## Computed density of states near the Fermi level and defect formation energy in tellurium vacancies

The table below lists the density of states near the Fermi level and defect formation energy of 10 tellurium vacancies, which I calculated with rVV10 in VASP 6.6.1.

```
crystal      crystal structure                                       defect  DOS within 0.4 eV of the Fermi level (states/eV per atom)  defect formation energy (eV)
Sn2TeSeS2                   P1   Te vacancy (site 1 of 2), cell of 23 atoms                                                      0.273                          0.44
Sc2GeTe2Se2                R3m  Te vacancy (next to 3 Ge), cell of 27 atoms                                                      0.288                          1.82
NbMoTe4                  P-6m2  Te vacancy (next to 3 Nb), cell of 23 atoms                                                      0.314                          1.76
Ge2SnSb2Te6                R3m   Te vacancy (site 6 of 6), cell of 32 atoms                                                      0.337                          1.94
Ge3Bi2Te6                  R3m   Te vacancy (site 2 of 6), cell of 32 atoms                                                      0.356                          1.95
ZrTe2                CdI2 type                 Te vacancy, cell of 26 atoms                                                      0.414                          2.46
VMoTe3S                   P3m1   Te vacancy (site 1 of 3), cell of 23 atoms                                                      0.462                          1.12
GaAuSb2Te5                P3m1   Te vacancy (site 4 of 5), cell of 35 atoms                                                      0.481                          1.22
TiWMo2Te8                 Imm2   Te vacancy (site 3 of 4), cell of 23 atoms                                                      0.582                          2.80
Zr3Te2                  I4/mmm                 Te vacancy, cell of 24 atoms                                                      0.869                          1.36
```

There was no clear trend between the defect formation energy and the density of states near the Fermi level in this set. For the defect energies, the defects were neutral and atoms were exchanged with the pure elements.